### Calculated band gap, density of states near the Fermi level and mean nearest-neighbour distance of crystals that contain fluorine

This table covers 8 crystals that contain fluorine. For each of them it gives the band gap, density of states near the Fermi level and mean nearest-neighbour distance. The values come from PBEsol calculations run in Quantum ESPRESSO.

| crystal | band gap (eV) | DOS within 0.2 eV of the Fermi level (states/eV per atom) | mean nearest-neighbour distance (Å) |
|---|---|---|---|
| AgHg2F3 (P-3m1) | 0.00 | 0.27 | 2.512 |
| Au5Br4F (I4/mmm) | 0.00 | 0.35 | 2.514 |
| Cs2SeBrF6 (Fm-3m) | 0.00 | 0.39 | 2.308 |
| K2LiMnF6 (Fm-3m) | 0.00 | 0.44 | 2.121 |
| Rb2InCuF6 (Fm-3m) | 0.00 | 0.44 | 2.295 |
| AgF (rock salt) | 0.00 | 0.64 | 2.440 |
| Co2PF (R-3m) | 0.00 | 0.68 | 2.213 |
| KFeF3 (cubic perovskite) | 0.00 | 0.74 | 2.209 |

No crystal in the table exceeds the mean nearest-neighbour distance of Au5Br4F, which is 2.514 Å. None falls below that of K2LiMnF6, which is 2.121 Å. In most pairs of crystals, the one with the larger mean nearest-neighbour distance has the lower density of states near the Fermi level. An exception appears with Co2PF and K2LiMnF6. With 2.213 Å, Co2PF has the larger mean nearest-neighbour distance, while K2LiMnF6 has 2.121 Å. The density of states near the Fermi level of Co2PF, 0.68 states/eV per atom, is higher than the 0.44 states/eV per atom of K2LiMnF6.